**Crystals of space group P4/mmm: elastic constant C33 and density**

This section reports calculated elastic constant C33 and density for 10 crystals of space group P4/mmm. All values come from PBEsol calculations carried out in VASP.

| crystal | C33 (GPa) | density (g/cm³) |
|---|---|---|
| TiIr2W | 458 | 17.39 |
| RbAu3IBrCl2 | 21 | 7.37 |
| CuRu2 | 336 | 9.90 |
| Rb2Sn2O5 | 102 | 5.56 |
| LiInSe | 135 | 4.54 |
| Ga2NiPt | 202 | 12.27 |
| KNaCl2 | 49 | 2.07 |
| Mg2AgPt | 96 | 8.82 |
| HfTiN2 | 643 | 10.11 |
| Zr3Pd5 | 281 | 9.76 |

In terms of elastic constant C33, HfTiN2 (643 GPa) and RbAu3IBrCl2 (21 GPa) mark the two ends of the range. Crystals with a higher elastic constant C33 tend, on the whole, to have a higher density as well. CuRu2 and Ga2NiPt illustrate an exception: the elastic constant C33 of CuRu2 (336 GPa) is higher than that of Ga2NiPt (202 GPa), but the density of CuRu2 (9.90 g/cm³) is lower than that of Ga2NiPt (12.27 g/cm³).